### Crystals that contain indium and their calculated formation energy and volume per atom

The following table reports the formation energy and volume per atom of 12 crystals that contain indium. All values were computed at the PET-MAD-S 1.6+D3(BJ) level with UPET.

```
crystal,formation energy (eV/atom),volume per atom (Å³)
GaIn3P4 (P-43m),-0.38,23.912
Al2Ga3InSb6 (Cm),-0.21,29.593
ScAl2InN4 (R3m),-1.24,9.974
Y2Sc2InN5 (C2/m),-1.73,12.828
Al3InB2N6 (P1),-1.14,9.213
InSbTe2Se (R3m),-0.35,29.742
AgInTe2 (I-42d),-0.34,33.408
In3SbAsP (P3m1),-0.27,29.062
In2HgSe4 (I-4),-0.59,28.635
Sr2TaInN4 (C2/m),-0.97,13.871
ScGaIn2N4 (P1),-0.70,14.086
GaInSe2 (P6_3mc),-0.65,26.875
```

Among the crystals considered, AgInTe2 has the largest volume per atom (33.408 Å³) and Al3InB2N6 the smallest (9.213 Å³). The volume per atom tends to be larger where the formation energy is higher, although the trend is not strict.

An exception is Al2Ga3InSb6: its formation energy (−0.21 eV/atom) is higher than that of AgInTe2 (−0.34 eV/atom), yet its volume per atom (29.593 Å³) is smaller than that of AgInTe2 (33.408 Å³). The 5 crystals that contain nitrogen have a mean volume per atom of 11.994 Å³, compared with 28.747 Å³ for the remainder.